### The density, formation energy and mean nearest-neighbour distance of crystals of space group Pm-3n

The table collects calculated density, formation energy and mean nearest-neighbour distance for 16 crystals of space group Pm-3n. The method was LDA, and the program VASP. The mean atomic mass follows from the formula of each crystal and is not among the calculated results. As a rule, LDA underestimates volumes a little, so the resulting densities are a little too high.

```json
[
  {"crystal": "MgO", "density (g/cm³)": 2.375, "mean atomic mass (u)": 20.15, "formation energy (eV/atom)": -2.8948, "mean nearest-neighbour distance (Å)": 1.96},
  {"crystal": "Zr3Au", "density (g/cm³)": 9.878, "mean atomic mass (u)": 117.66, "formation energy (eV/atom)": -0.4177, "mean nearest-neighbour distance (Å)": 2.78},
  {"crystal": "Nb3Ir", "density (g/cm³)": 11.749, "mean atomic mass (u)": 117.73, "formation energy (eV/atom)": -0.3999, "mean nearest-neighbour distance (Å)": 2.63},
  {"crystal": "Mo3Si", "density (g/cm³)": 9.245, "mean atomic mass (u)": 78.98, "formation energy (eV/atom)": -0.3724, "mean nearest-neighbour distance (Å)": 2.49},
  {"crystal": "Nb3Ge", "density (g/cm³)": 8.797, "mean atomic mass (u)": 87.84, "formation energy (eV/atom)": -0.3200, "mean nearest-neighbour distance (Å)": 2.63},
  {"crystal": "AlMo3", "density (g/cm³)": 8.901, "mean atomic mass (u)": 78.71, "formation energy (eV/atom)": -0.2575, "mean nearest-neighbour distance (Å)": 2.52},
  {"crystal": "Nb3Al", "density (g/cm³)": 7.516, "mean atomic mass (u)": 76.43, "formation energy (eV/atom)": -0.1776, "mean nearest-neighbour distance (Å)": 2.64},
  {"crystal": "V3Pd", "density (g/cm³)": 8.240, "mean atomic mass (u)": 64.81, "formation energy (eV/atom)": -0.1539, "mean nearest-neighbour distance (Å)": 2.42},
  {"crystal": "PtMo3", "density (g/cm³)": 13.331, "mean atomic mass (u)": 120.73, "formation energy (eV/atom)": -0.1410, "mean nearest-neighbour distance (Å)": 2.54},
  {"crystal": "Ta3Sb", "density (g/cm³)": 15.578, "mean atomic mass (u)": 166.15, "formation energy (eV/atom)": -0.1407, "mean nearest-neighbour distance (Å)": 2.68},
  {"crystal": "Nb3Au", "density (g/cm³)": 11.477, "mean atomic mass (u)": 118.92, "formation energy (eV/atom)": -0.1286, "mean nearest-neighbour distance (Å)": 2.66},
  {"crystal": "Ta3Sn", "density (g/cm³)": 15.375, "mean atomic mass (u)": 165.39, "formation energy (eV/atom)": -0.0825, "mean nearest-neighbour distance (Å)": 2.69},
  {"crystal": "Ta3Au", "density (g/cm³)": 18.031, "mean atomic mass (u)": 184.95, "formation energy (eV/atom)": -0.0794, "mean nearest-neighbour distance (Å)": 2.65},
  {"crystal": "Mo3Sn", "density (g/cm³)": 10.543, "mean atomic mass (u)": 101.64, "formation energy (eV/atom)": 0.0089, "mean nearest-neighbour distance (Å)": 2.59},
  {"crystal": "NiMo3", "density (g/cm³)": 10.394, "mean atomic mass (u)": 86.64, "formation energy (eV/atom)": 0.0157, "mean nearest-neighbour distance (Å)": 2.47},
  {"crystal": "AgMo3", "density (g/cm³)": 10.787, "mean atomic mass (u)": 98.93, "formation energy (eV/atom)": 0.3385, "mean nearest-neighbour distance (Å)": 2.55}
]
```

- As a rule, though not always, the crystals whose mean atomic mass is higher are also those whose mean nearest-neighbour distance is larger.
- Not every pair fits, however. For PtMo3 and Nb3Al the mean atomic mass is 120.73 u and 76.43 u, and the mean nearest-neighbour distance is 2.54 Å and 2.64 Å, so the higher mean atomic mass here goes with the smaller mean nearest-neighbour distance.
- Ta3Au and Zr3Au also run against the tendency. Although the mean atomic mass of Ta3Au is higher (184.95 u, compared with 117.66 u for Zr3Au), its mean nearest-neighbour distance is smaller, at 2.65 Å as opposed to 2.78 Å.
- The largest mean nearest-neighbour distance in the table belongs to Zr3Au, at 2.78 Å, and the smallest to MgO, at 1.96 Å.